Tblite 0.8.0 was used with GFN1-xTB to calculate the maximum shift of a host atom and outward shift of the neighbours of the 8 point defects in crystals that contain phosphorus tabulated below.

| crystal | crystal structure | defect | max. shift of a host atom (Å) | mean outward shift of neighbours (Å) |
|---|---|---|---|---|
| Al3In2P5 | R3m | P vacancy (site 4 of 5), cell of 29 atoms | 0.60 | -0.14 |
| AlIn4AsP4 | R3m | P-on-In antisite (site 4 of 4), cell of 30 atoms | 0.49 | -0.22 |
| Ga2InAsP2 | Imm2 | Ga vacancy, cell of 29 atoms | 0.32 | -0.12 |
| Al4As3P | Cm | P-on-As antisite (site 2 of 4), cell of 32 atoms | 0.06 | -0.05 |
| In3AsP2 | P3m1 | In-on-P antisite (site 2 of 4), cell of 36 atoms | 0.34 | 0.23 |
| In4SbP3 | P-43m | P-on-Sb antisite, cell of 32 atoms | 0.18 | -0.18 |
| Al2In3P5 | Imm2 | In-on-Al antisite, cell of 30 atoms | 0.26 | 0.21 |
| Al3Ga2AsP4 | Cm | P-on-Al antisite (site 2 of 3), cell of 30 atoms | 0.26 | 0.03 |

Sorting by outward shift of the neighbours does not bring the values of maximum shift of a host atom into any recognisable order. At 0.23 Å, the outward shift of the neighbours of the In-on-P antisite in In3AsP2 is the largest in the table, whereas that of the P-on-In antisite in AlIn4AsP4, at -0.22 Å, is the smallest.